### Computed distance to the site's neighbours and change in volume per atom of point defects in crystals that contain bismuth

The table holds calculated distance to the site's neighbours and change in volume per atom. It covers 12 point defects in crystals that contain bismuth. The method is PBEsol, and the program is GPAW.

| crystal | crystal structure | defect | mean distance to neighbours (Å) | change in volume (%) |
|---|---|---|---|---|
| LuNiBi | half-Heusler | 25% Au | 2.860 | 5.759 |
| Cs2AgBiF6 | Fm-3m | Pb-doped, cell of 40 atoms | 2.414 | 3.440 |
| Al3BiSbAs | P3m1 | Pb-doped, cell of 24 atoms | 2.861 | 2.744 |
| YPtBi | R3m | 12.5% Zn, −1.5% biaxial strain in the (111) plane | 2.905 | 0.949 |
| Nb6BiSb | Pm-3 | Sn-doped, cell of 32 atoms | 2.945 | 0.190 |
| Li6BiSb | R-3m | Sn-doped, −0.5% biaxial strain in the (0001) plane, cell of 32 atoms | 2.825 | 0.182 |
| ZrCoBi | half-Heusler | Pb-doped, cell of 24 atoms | 2.677 | 0.093 |
| LiBi | P4/mmm | 25% Zn | 3.208 | −0.209 |
| Lu2AgIrBi2 | R3m | Pt-doped, cell of 24 atoms | 2.861 | −0.797 |
| Ge2BiSbTe5 | Cm | As-doped, cell of 36 atoms | 2.828 | −1.313 |
| NiBi | NiAs type | 25% Sb | 2.640 | −2.704 |
| LuPtBi | half-Heusler | 25% Ni | 2.776 | −2.739 |

The distance to the site's neighbours ranges from 2.414 Å for Pb-doped Cs2AgBiF6 to 3.208 Å for LiBi with 25% Zn. The change in volume per atom does not follow the distance to the site's neighbours in any clear way here.